Using GPAW with HSE06@PBE, I obtained minimum direct gaps for 10 crystals of space group R3m. These are listed in the table. Before these calculations, I had relaxed the crystal structures with PBE+D3(BJ). The mean atomic mass is not a result of the calculations. It follows directly from the formula.

```
crystal     minimum direct gap (eV)  mean atomic mass (u)
GaBPN                           1.7                    31
RbLiBr2O8                       4.6                    32
BiSbS3                          0.8                    85
AgAsNF                          2.4                    54
TaNbMo2O11                      4.2                    43
RbKBr2O8                        4.9                    34
RbNaBr2O8                       4.4                    33
GaInTe2                         0.6                   110
InSbSe3                         0.6                    95
Mg2AsI                          1.6                    63
```

Down the group, the minimum direct gap does not move steadily in either direction: RbLiBr2O8 4.6 eV, RbNaBr2O8 4.4 eV, RbKBr2O8 4.9 eV. On the whole, a larger minimum direct gap goes with a lower mean atomic mass in this table. RbKBr2O8 and GaBPN are an exception. RbKBr2O8 has the larger minimum direct gap (4.9 eV against 1.7 eV). Yet its mean atomic mass is higher, at 34 u against 31 u.